### Substitution energy and distance to the site's neighbours of point defects in crystals that contain tin

The table lists substitution energy and distance to the site's neighbours for 8 point defects in crystals that contain tin. All values were calculated with PBEsol in GPAW.

```
crystal	crystal structure	defect	substitution energy (eV)	mean distance to neighbours (Å)
SnPb3Te4	R3m	Bi-doped, cell of 32 atoms	0.577	3.21
GeSnTeSe	R3m	I-doped, cell of 28 atoms	0.290	3.10
Sn2TeSe	R-3m	Bi-doped, cell of 28 atoms	0.688	3.07
GeSn	P3m1	Pb-doped, cell of 24 atoms	0.528	2.82
Si2GeSn	P-4m2	Bi-doped, +2% biaxial strain in the (001) plane, cell of 32 atoms	1.000	2.69
Cu2ZnSnSe4	I-4	Sb-doped, cell of 32 atoms	1.058	2.68
Zr2Sn2Se3S5	Cm	P-doped, cell of 24 atoms	2.275	2.59
Cu2ZnSnS4	I-4	Sb-doped, cell of 32 atoms	1.240	2.54
```

A higher substitution energy mostly goes with a smaller distance to the site's neighbours here. Against this trend, the distance to the site's neighbours of Bi-doped SnPb3Te4 (3.21 Å) is larger than that of I-doped GeSnTeSe (3.10 Å), even though the substitution energy of Bi-doped SnPb3Te4 (0.577 eV) is higher than that of I-doped GeSnTeSe (0.290 eV). The defects carry no charge. Atoms are exchanged with the pure elements in the energies given.